Crystals of space group P3m1: bulk modulus and Debye temperature

The following table contains calculated values: the bulk modulus and Debye temperature of 12 crystals of space group P3m1, obtained with PET-OMat-S in UPET 0.3.1.

| crystal | bulk modulus (GPa) | elastic Debye temperature (K) |
|---|---|---|
| VMoC2 | 324.18 | 780 |
| AlBP2 | 101.22 | 702 |
| Mg4TiSiO8 | 105.41 | 588 |
| Y3Sc2GaN6 | 168.80 | 544 |
| ZrHf2TiC2N2 | 222.51 | 534 |
| WPN | 246.92 | 522 |
| CoIrRuSi6 | 165.38 | 346 |
| Zn2CdCuO4 | 114.45 | 310 |
| Al4In2BiAs4P | 55.84 | 270 |
| Zn6TeSe5 | 52.52 | 251 |
| Zn3Te2S | 48.09 | 242 |
| CdSnTeSe | 27.00 | 129 |

A tendency can be seen in the table: a higher bulk modulus mostly comes with a higher Debye temperature. WPN and AlBP2 form an exception: with bulk modulus values of 246.92 GPa and 101.22 GPa, the Debye temperature of WPN (522 K) is lower than that of AlBP2 (702 K). Another case that does not follow the tendency concerns ZrHf2TiC2N2 and Mg4TiSiO8. ZrHf2TiC2N2 has the higher bulk modulus of the two (222.51 GPa compared with 105.41 GPa), whereas its Debye temperature is lower, at 534 K compared with 588 K for Mg4TiSiO8. Of the crystals listed, VMoC2 has the highest Debye temperature, 780 K, and CdSnTeSe the lowest, 129 K.